Calculations with LDA, carried out in CP2K, provide the transverse speed of sound and band gap of the 19 crystals with the wurtzite structure listed in the table below.

```
crystal  transverse speed of sound (km/s)  band gap (eV)
InP                                  2.62           0.57
GaAs                                 2.90           0.42
SiSn                                 3.04           0.31
GaP                                  3.62           1.26
CuO                                  1.89           0.00
AlP                                  4.45           1.85
ZnO                                  2.62           0.73
SiC                                  7.75           2.19
InSb                                 1.94           0.00
AlSb                                 2.69           1.05
AlN                                  6.18           4.58
BP                                   7.49           0.87
BN                                  10.65           5.04
InN                                  2.84           0.00
MgO                                  4.06           3.23
SiGe                                 3.91           0.40
CdO                                  1.49           0.00
GeSn                                 2.53           0.00
GeC                                  5.27           2.59
```

Replacing one element by the next member of its group, as in BP 0.87 eV, AlP 1.85 eV, GaP 1.26 eV, InP 0.57 eV, does not move the band gap steadily in one direction. Crystals with a larger band gap tend to have a higher transverse speed of sound as well, although the relation is not strict. Compared with SiGe, AlSb has the larger band gap (1.05 eV against 0.40 eV) and nevertheless the lower transverse speed of sound (2.69 km/s against 3.91 km/s), contrary to the tendency. Averaged over the 3 crystals that contain nitrogen, the band gap is 3.21 eV. For the others, the mean is 0.97 eV. Measured band gaps are usually larger than those calculated with LDA.